Computed effective electron mass and formation energy of some crystals of space group P4_2/nmc

For 7 crystals of space group P4_2/nmc, the following table gives the effective electron mass and formation energy. All values were calculated with PBEsol, using Quantum ESPRESSO.

| crystal | electron mass (mₑ) | formation energy (eV/atom) |
|---|---|---|
| Ca4OF6 | 0.57 | -3.781 |
| HfO2 | 0.85 | -3.588 |
| ZrO2 | 0.76 | -3.525 |
| Mg4OF6 | 0.47 | -3.329 |
| RbClO4 | 0.59 | -0.773 |
| LiClO4 | 0.72 | -0.627 |
| NaAlH4 | 0.64 | -0.071 |

Looking down the column for effective electron mass, we find the largest value for HfO2 (0.85 mₑ) and the smallest for Mg4OF6 (0.47 mₑ). The formation energy and the effective electron mass of these crystals do not appear to be related in any clear way.